All effective hole mass and maximum atomic spin moment values in the following table come from PBE calculations in the unnamed code. The table covers 9 crystals that contain manganese.

```
crystal	hole mass (mₑ)	max. spin moment of an atom (μB)
MnO2 (P4_2nm)	2.1	2.2
Li2Mn3CdO8 (R-3m)	1.7	2.5
MnS (I-4m2)	1.1	3.8
Mn2AsCl (P-6m2)	0.8	3.9
V2MnCdO7 (C2)	2.4	3.9
MnCr2S4 (spinel)	2.4	4.0
LiMnAsO4 (Pnma)	2.2	4.1
RbK2Mn2F7 (I4/mmm)	1.2	4.2
MgMnSe2 (R3m)	0.3	4.2
```

If I take only the 4 crystals that contain oxygen, the mean effective hole mass is 2.1 mₑ. Without them it is 1.2 mₑ. Among these crystals, knowing the maximum atomic spin moment tells me little about the effective hole mass.